### The volume per atom, minimum direct gap and formation energy of crystals that contain scandium

This table brings together 6 crystals that contain scandium and reports their volume per atom, minimum direct gap and formation energy, which we compute with MS0 in VASP 6.6.1.

| crystal | structure | volume per atom (Å³) | minimum direct gap (eV) | formation energy (eV/atom) |
|---|---|---|---|---|
| ScAuO2 | P6_3/mmc | 13.96 | 2.1 | −2.39 |
| RbScO2 | P6_3/mmc | 16.78 | 1.8 | −2.62 |
| CuScO2 | P6_3/mmc | 12.96 | 2.5 | −2.55 |
| ScGaO3 | R-3c | 10.39 | 4.3 | −2.72 |
| LiScO2 | P6_3/mmc | 12.54 | 4.4 | −3.08 |
| Sc2AgAsSe2 | I-4m2 | 28.10 | 1.9 | −1.02 |

As a rule, the crystals with the larger volume per atom show the smaller minimum direct gap. One exception involves LiScO2 and ScGaO3. Although LiScO2 has the larger volume per atom, with 12.54 Å³ against 10.39 Å³, its minimum direct gap of 4.4 eV is larger than that of ScGaO3, 4.3 eV. At the top of the range in minimum direct gap stands LiScO2 with 4.4 eV. At the bottom stands RbScO2 with 1.8 eV.